Here we turn to 7 crystals of two elements. Their band gaps, as listed in the table, come from calculations with LDA (VWN) performed in FLEUR. The crystal structures had been relaxed beforehand with r2SCAN. Unlike the other columns, the mean atomic mass requires no calculation, since it is fixed by the formula.

```
crystal    structure  mean atomic mass (u)  band gap (eV)
Y2O3            R-3c                 45.16           4.34
BeTe     zinc blende                 68.31           1.92
Si5Ge           Pmma                 35.51           0.46
AlN        NiAs type                 20.49           4.78
SnO2           Fd-3m                 50.24           1.89
Ti4W5          P-3m1                123.41           0.00
SiSn       CsCl type                 73.40           0.00
```

The table shows a general tendency for the band gap to decrease with increasing mean atomic mass, even if individual crystals depart from it. The tendency is not without exceptions. Thus BeTe has a higher mean atomic mass than Si5Ge (68.31 u against 35.51 u), yet its band gap is larger: 1.92 eV compared with 0.46 eV.